# Calculated lattice parameter a and density of crystals with the antifluorite structure

The table lists the lattice parameter a and density of 8 crystals with the antifluorite structure, calculated with r2SCAN in VASP. Unlike the other columns, the mean atomic mass needs no calculation beyond the formula.

```
crystal	mean atomic mass (u)	a (Å)	density (g/cm³)
In2Sb	117.1	7.381	5.80
Te2Br	111.7	7.333	5.65
Mg2Ge	40.4	6.354	3.14
Mg2Si	25.6	6.328	2.01
Si2Ge	42.9	6.101	3.77
Zn2Co	63.2	5.577	7.27
Mg2C	20.2	5.413	2.54
Li2O	10.0	4.573	2.08
```

The largest lattice parameter a in the table belongs to In2Sb (7.381 Å), the smallest to Li2O (4.573 Å). On the whole, sorting by lattice parameter a also sorts by mean atomic mass, with some departures. The tendency fails for Mg2Ge and Zn2Co. Although Mg2Ge has the larger lattice parameter a (6.354 Å against 5.577 Å), its mean atomic mass is lower (40.4 u against 63.2 u). Down the group, lattice parameter a rises at each step: Mg2C 5.413 Å, Mg2Si 6.328 Å, Mg2Ge 6.354 Å.